## Sheets that contain selenium and their ionisation energy, interlayer binding energy, minimum direct gap and electron affinity

Listed here are 7 sheets that contain selenium together with their ionisation energy, interlayer binding energy, minimum direct gap and electron affinity, each value having been calculated at the PBE+D3(BJ) level in Quantum ESPRESSO.

```
crystal                         form  ionisation energy (eV)  binding energy of the two layers (J/m²)  minimum direct gap (eV)  electron affinity (eV)
GaSe      parallel, Se over a hollow                    5.47                                     0.29                     1.53                    3.99
InSe         turned 180°, Se over Se                    5.73                                     0.19                     1.25                    4.53
GaInSeS          parallel, Se over S                    5.84                                     0.20                     1.18                    4.66
SnSe2           parallel, Se over Se                    5.94                                     0.21                     1.01                    5.28
Bi2TeSe2     turned 180°, Se over Bi                    5.50                                     0.38                     0.80                    4.73
Bi2Te2Se        parallel, Te over Bi                    5.11                                     0.38                     0.70                    4.48
Bi2Se2S         parallel, Se over Bi                    5.65                                     0.34                     0.67                    5.01
```

A higher ionisation energy is usually accompanied by a lower interlayer binding energy in this table. An exception is SnSe2 compared with InSe. Its ionisation energy is higher: 5.94 eV versus 5.73 eV. Its interlayer binding energy is higher: 0.21 J/m² versus 0.19 J/m². GaSe and Bi2TeSe2 have nearly the same ionisation energy, 5.47 eV and 5.50 eV, yet their interlayer binding energies differ clearly, at 0.29 J/m² and 0.38 J/m². Splitting the table into the 3 crystals that contain bismuth and the remainder gives mean interlayer binding energies of 0.37 J/m² and 0.22 J/m², respectively.